Electron affinity and minimum direct gap, films that contain scandium

Electron affinity and minimum direct gap of 11 films that contain scandium, from HSE06 calculations in VASP. Prior structure relaxation: LDA.

\begin{tabular}{lrrrr}
\hline
crystal & crystal structure & film & electron affinity (eV) & minimum direct gap (eV) \\
\hline
Cs2NaScF6(110) & Fm-3m & 12.1 Å & 1.4 & 7.79 \\
YScAlN3(11-20) & P3m1 & 9.5 Å & 1.7 & 2.13 \\
ScAlN2(11-20) & P-6m2 & 7.0 Å & 1.9 & 2.07 \\
Sc2InN3(11-20) & P3m1 & 5.2 Å & 2.7 & 1.99 \\
ScInCu2O4(010) & C2/m & 8.1 Å & 3.0 & 1.95 \\
Sc2AlN3(001) & Cmcm & 8.7 Å & 2.3 & 1.80 \\
ScInN2(110) & P4/mmm & 4.5 Å & 3.2 & 1.58 \\
ScIn3Te2S2(100) & – & 8 Å, S at the surface & 4.6 & 1.43 \\
ScIn3Te2Se2(100) & – & 8 Å, Se at the surface & 4.5 & 1.38 \\
ScIn3Te4(100) & – & 8 Å, Te at the surface & 4.3 & 1.07 \\
Sc2GeTe2Se2(100) & Imm2 & 8.3 Å & 3.7 & 0.99 \\
\hline
\end{tabular}

Minimum direct gap ranges from 0.99 eV for Sc2GeTe2Se2(100) to 7.79 eV for Cs2NaScF6(110). Electron affinity tends to fall as minimum direct gap rises in this table. An exception is ScIn3Te2S2(100): its minimum direct gap is larger than that of Sc2GeTe2Se2(100) (1.43 eV against 0.99 eV), yet its electron affinity is larger (4.6 eV against 3.7 eV).